All values in the table are calculated. They cover the bulk modulus and Poisson's ratio of 7 crystals of two elements and come from rVV10 runs in the unnamed plane-wave code.

```
crystal  structure  bulk modulus (GPa)  Poisson's ratio
Te2C          Pa-3                  11           0.3575
Te2C          Cmce                  11           0.3273
InSe        P6_3mc                  28           0.2953
AlSe        P6_3mc                  31           0.2682
GaSe        P6_3mc                  31           0.2648
ZrS2     CdI2 type                  39           0.2412
SiS2     CdI2 type                  46           0.2343
```

In most cases a crystal with a higher bulk modulus has a lower Poisson's ratio.